Computed electron affinity and band gap across films with (010) faces

Calculated electron affinity and band gap for 7 films with (010) faces (PBE0, the unnamed code). All crystal structures had first been relaxed with PBE.

```json
[
  {"crystal": "YSc2N3(010)", "crystal structure": "C2/m", "film": "9.9 Å", "electron affinity (eV)": 1.4, "band gap (eV)": 2.26},
  {"crystal": "SiGeSn(010)", "crystal structure": "Cm", "film": "6.3 Å, H-capped", "electron affinity (eV)": 2.7, "band gap (eV)": 2.79},
  {"crystal": "ScAl2InO6(010)", "crystal structure": "P2_1/c", "film": "5.1 Å", "electron affinity (eV)": 3.1, "band gap (eV)": 4.51},
  {"crystal": "Al2Ga3SbAs4(010)", "crystal structure": "Imm2", "film": "8.3 Å", "electron affinity (eV)": 3.5, "band gap (eV)": 2.13},
  {"crystal": "ScAl3Ga2N6(010)", "crystal structure": "C2/m", "film": "13.4 Å", "electron affinity (eV)": 3.7, "band gap (eV)": 2.20},
  {"crystal": "ZnCd3O4(010)", "crystal structure": "C2/m", "film": "4.9 Å", "electron affinity (eV)": 4.2, "band gap (eV)": 1.66},
  {"crystal": "ZrTi3O8(010)", "crystal structure": "Cmmm", "film": "10.0 Å", "electron affinity (eV)": 4.8, "band gap (eV)": 3.76}
]
```

Between the electron affinity and the band gap there is no clear connection in this set. Range of band gap: from 1.66 eV for ZnCd3O4(010) up to 4.51 eV for ScAl2InO6(010). Averaged over the 3 crystals that contain oxygen, the band gap is 3.31 eV. The remaining crystals average 2.34 eV.